Below are the lattice parameter c and band gap of 17 crystals of space group R3c that contain oxygen, all calculated with PBE using Quantum ESPRESSO 7.5.

| crystal | c (Å) | band gap (eV) |
|---|---|---|
| RuBiO3 | 12.7280 | 0.0 |
| LuAlO3 | 13.0247 | 5.2 |
| ZnGeO3 | 13.2638 | 1.4 |
| NiBiO3 | 13.3872 | 0.0 |
| TiAlO3 | 13.4548 | 0.0 |
| AlInO3 | 13.4974 | 2.3 |
| YGaO3 | 13.6623 | 3.4 |
| NaTaO3 | 13.7448 | 2.7 |
| NaNbO3 | 13.8976 | 2.8 |
| TaAgO3 | 13.9217 | 2.0 |
| TiCrO3 | 13.9230 | 0.0 |
| TiFeO3 | 13.9547 | 0.0 |
| GaBiO3 | 13.9557 | 2.9 |
| LiNbO3 | 14.0142 | 3.5 |
| VRuO3 | 14.9168 | 0.0 |
| TiIrO3 | 15.1606 | 0.0 |
| LaBiO3 | 15.3712 | 3.2 |

The lattice parameter c is largest for LaBiO3 (15.3712 Å) and smallest for RuBiO3 (12.7280 Å). Knowing the band gap of a crystal in this set says little about its lattice parameter c. Averaged over the 3 crystals that contain aluminium, the lattice parameter c is 13.3256 Å. For the rest it is 13.9930 Å. I expect the band gaps from PBE to be smaller than measured ones, as is usual for this method.